### Maximum atomic spin moment and gap between filled and empty levels of point defects in crystals that contain magnesium

The following table gives calculated values of maximum atomic spin moment and gap between filled and empty levels for 9 point defects in crystals that contain magnesium. All calculations used LDA and were run in SIESTA. The geometries used here come from an earlier relaxation with PBEsol.

| crystal | crystal structure | defect | max. spin moment of an atom (μB) | gap between filled and empty levels (eV) |
|---|---|---|---|---|
| Mg3Zn2O5 | R-3m | Mg vacancy (site 2 of 2), cell of 39 atoms | 0.246 | 0.00 |
| Mg2Ga3InO8 | R-3m | Mg vacancy, cell of 27 atoms | 0.434 | 0.00 |
| Mg3ZnSn2O8 | R-3m | Al-doped, cell of 28 atoms | 0.137 | 0.00 |
| MgCdSeS | Pmm2 | P-doped, cell of 32 atoms | 0.405 | 0.00 |
| CaMgC2O6 | R-3 | Mg vacancy, cell of 39 atoms | 0.150 | 0.03 |
| MgF2 | P4_2/mnm | Se-doped, −1% biaxial strain in the (001) plane, cell of 24 atoms | 0.740 | 0.15 |
| MgCdSn2O6 | R3 | 8.33% N | 0.639 | 0.16 |
| MgSO4 | Pnma | 6.25% N | 0.625 | 0.58 |
| MgSiO3 | C2/c | 4.17% N | 0.818 | 0.73 |

A larger gap between filled and empty levels mostly goes with a larger maximum atomic spin moment in this table. The trend does not hold for every pair. The Mg vacancy in CaMgC2O6 has the larger gap between filled and empty levels (0.03 eV against 0.00 eV), yet its maximum atomic spin moment is smaller than that of the Mg vacancy in Mg2Ga3InO8 (0.150 μB against 0.434 μB). Another counterexample follows from the values for MgSO4 with 6.25% N and Se-doped MgF2. The gap between filled and empty levels is 0.58 eV for MgSO4 with 6.25% N and 0.15 eV for Se-doped MgF2, and the maximum atomic spin moment is 0.625 μB for MgSO4 with 6.25% N and 0.740 μB for Se-doped MgF2, so MgSO4 with 6.25% N has the larger gap between filled and empty levels but its maximum atomic spin moment is smaller.